**Computed mean nearest-neighbour distance and band gap for crystals that contain magnesium**

The table that follows gathers 7 crystals that contain magnesium together with their mean nearest-neighbour distance and band gap. The values are not measured but calculated, with vdW-DF2 as implemented in SIESTA 5.4.2. Unlike the other columns, the mean atomic mass requires no calculation of the kind described here, since it is fixed by the formula.

```
crystal     structure  mean nearest-neighbour distance (Å)  mean atomic mass (u)  band gap (eV)
MgCN2            R-3m                                1.505                 16.08            3.6
MgZrO3             Cm                                2.063                 32.71            2.8
Mg3Zn5O8           C2                                1.998                 32.99            1.8
Mg3Zn5O8           Pm                                1.999                 32.99            1.6
MgO            P4/mmm                                2.023                 20.15            1.6
MgZn3Se2S2       P3m1                                2.474                 55.31            1.2
MgNi3B          Pm-3m                                2.137                 42.24            0.0
```

Looking down the table, I see that the crystals with a higher mean atomic mass mostly show a smaller band gap. I note an exception in Mg3Zn5O8 (C2) and MgO. Although Mg3Zn5O8 (C2) has a higher mean atomic mass (32.99 u) than MgO (20.15 u), its band gap of 1.8 eV is larger than the 1.6 eV found for MgO. No crystal in the table exceeds MgCN2 in band gap (3.6 eV), and none falls below MgNi3B (0.0 eV).